## Crystals with the zinc-blende structure: calculated band gaps

This table holds calculated values, not measured ones: the band gaps of 8 crystals with the zinc-blende structure, obtained with rSCAN in GPAW. Before these calculations, I relaxed the crystal structures with PBEsol. I did not calculate the mean atomic mass. It comes directly from the chemical formula.

```
crystal,band gap (eV),mean atomic mass (u)
AlP,1.92,29
BP,1.42,21
MgO,4.30,20
GaP,1.87,50
HgTe,0.00,164
CuO,0.00,40
SnC,1.06,65
SiGe,0.77,50
```

On the whole, the mean atomic mass is lower where the band gap is larger, though not in every case. Compare SnC with CuO. Although SnC has the larger band gap, 1.06 eV against 0.00 eV, its mean atomic mass of 65 u is higher than that of CuO, 40 u. Going down a group does not change the band gap in one direction here: BP 1.42 eV, AlP 1.92 eV, GaP 1.87 eV.